# Minimum direct gap, effective hole mass and effective electron mass of crystals that contain titanium: calculated values

This exercise uses calculated data for 10 crystals that contain titanium. The table gives minimum direct gap, effective hole mass and effective electron mass, obtained with AM05 in SIESTA 5.4.2. The geometries used here come from an earlier relaxation with PBEsol.

```json
[
  {"crystal": "Sr3ZrTi2O9", "structure": "P-3m1", "minimum direct gap (eV)": 2.4, "hole mass (mₑ)": 1.172, "electron mass (mₑ)": 0.56},
  {"crystal": "ZrTiPb2O6", "structure": "R3m", "minimum direct gap (eV)": 2.7, "hole mass (mₑ)": 0.622, "electron mass (mₑ)": 1.15},
  {"crystal": "KYTi2O6", "structure": "I-42m", "minimum direct gap (eV)": 2.1, "hole mass (mₑ)": 1.059, "electron mass (mₑ)": 1.12},
  {"crystal": "TiMnO3", "structure": "R-3", "minimum direct gap (eV)": 1.3, "hole mass (mₑ)": 2.274, "electron mass (mₑ)": 2.29},
  {"crystal": "Ca3ZrTi2O9", "structure": "P-3m1", "minimum direct gap (eV)": 2.4, "hole mass (mₑ)": 1.300, "electron mass (mₑ)": 0.59},
  {"crystal": "Sr3Zr2TiO9", "structure": "Cmmm", "minimum direct gap (eV)": 2.8, "hole mass (mₑ)": 1.374, "electron mass (mₑ)": 0.61},
  {"crystal": "MgTiBi2S6", "structure": "R3", "minimum direct gap (eV)": 0.9, "hole mass (mₑ)": 0.665, "electron mass (mₑ)": 1.07},
  {"crystal": "Ba2CaTi3O9", "structure": "Cmmm", "minimum direct gap (eV)": 1.9, "hole mass (mₑ)": 1.110, "electron mass (mₑ)": 0.54},
  {"crystal": "MgTiSb2S6", "structure": "R3", "minimum direct gap (eV)": 0.8, "hole mass (mₑ)": 0.613, "electron mass (mₑ)": 1.22},
  {"crystal": "TiSiC2", "structure": "P3m1", "minimum direct gap (eV)": 0.7, "hole mass (mₑ)": 1.223, "electron mass (mₑ)": 0.46}
]
```

Does the effective electron mass follow the effective hole mass? For these crystals, no clear pattern emerges. We now average the effective hole mass over two groups. For the 7 crystals that contain oxygen, the mean is 1.273 mₑ. For all others it is 0.834 mₑ.